# Crystals that contain sulfur: band gap, effective electron mass and effective hole mass

The table below gives the calculated band gap, effective electron mass and effective hole mass of 8 crystals that contain sulfur, obtained with mBEEF in VASP. All structures were relaxed with HSE06 before these calculations.

| crystal | structure | band gap (eV) | electron mass (mₑ) | hole mass (mₑ) |
|---|---|---|---|---|
| AgSbS | Pnma | 0.47 | 0.094 | 0.2 |
| Zn2Cd2SeS3 | R3m | 1.90 | 0.176 | 0.4 |
| ZnHg2PbS4 | R3m | 0.88 | 0.184 | 0.4 |
| In2S3 | Cc | 2.34 | 0.277 | 1.2 |
| GaCuS2 | R-3m | 1.11 | 0.337 | 0.7 |
| AlCuS2 | R-3m | 2.11 | 0.415 | 0.8 |
| YCuS2 | R-3m | 2.45 | 0.752 | 0.7 |
| ScCuS2 | R-3m | 1.76 | 0.846 | 0.6 |

In most cases a crystal with a larger effective hole mass also has a larger band gap. Not every pair fits. GaCuS2 has an effective hole mass of 0.7 mₑ and Zn2Cd2SeS3 one of 0.4 mₑ, yet the band gap of GaCuS2 (1.11 eV) is smaller than that of Zn2Cd2SeS3 (1.90 eV). Of these crystals, YCuS2 has the largest band gap, at 2.45 eV, whilst AgSbS has the smallest band gap, at 0.47 eV.